This table gives formation energy and mean nearest-neighbour distance for 11 crystals that contain tin, all values calculated with LDA in GPAW 26.7.0.

```
crystal    structure  formation energy (eV/atom)  mean nearest-neighbour distance (Å)
SnC        rock salt                        1.22                                2.349
Ge5SnC6         P31m                        0.47                                1.979
SiSnPb2         P3m1                        0.34                                2.707
Ge8Sn3C           Pm                        0.25                                2.333
Si4GeSn5        Imm2                        0.11                                2.520
Cu5AgSn2          Pm                        0.01                                2.600
MgNi2Sn      Heusler                       −0.33                                2.603
GeSn2Se2S       P3m1                       −0.39                                2.772
Mg2SnPCl3     P4/mmm                       −1.17                                2.667
SiGeSn2O8       Immm                       −2.21                                1.852
Sr2NbSnO6     P4/mmm                       −2.88                                2.161
```

The formation energy ranges from −2.88 eV/atom for Sr2NbSnO6 to 1.22 eV/atom for SnC. No consistent connection between mean nearest-neighbour distance and formation energy appears in the table. For the 3 crystals that contain carbon, the mean formation energy is 0.65 eV/atom, against −0.81 eV/atom for the others. The calculations do not establish whether all of these crystals can be made, and some of them exist only on paper.